Crystals that contain oxygen: band gaps

We calculated band gaps for 14 crystals that contain oxygen. The method was PBEsol. The program was CP2K. The results are listed below. The input structures had been relaxed with r2SCAN. Unlike the other columns, the mean atomic mass needs no calculation. It is fixed by the formula. Whether all of these crystals can be made is not shown by these calculations. Some have never been made.

```
crystal            structure  mean atomic mass (u)  band gap (eV)
ZrSiO4                    P2                    31           4.47
BaHf2SnO6               Pmm2                    71           3.13
Y4HfTi3O14              R-3m                    41           2.98
ZrHfPb2O6                R3m                    78           2.91
Ga2O3                   R-3c                    37           2.63
Sc2Ti2O7               Fd-3m                    27           2.32
BaO2                  I4/mmm                    56           2.06
PbTiO3      cubic perovskite                    61           1.39
MgZnO2                   R3m                    30           1.30
ZnO                   P6_3mc                    41           0.55
W2MoO9                  Cmmm                    51           0.18
SrVO3       cubic perovskite                    37           0.00
ScSn2BiO6               Amm2                    59           0.00
Ca2SnPbO6             P4/mmm                    50           0.00
```

The mean atomic masses and the band gaps in this table are not clearly related. The mean band gap is 3.01 eV for the 3 crystals that contain hafnium. For the remaining crystals it is 1.35 eV.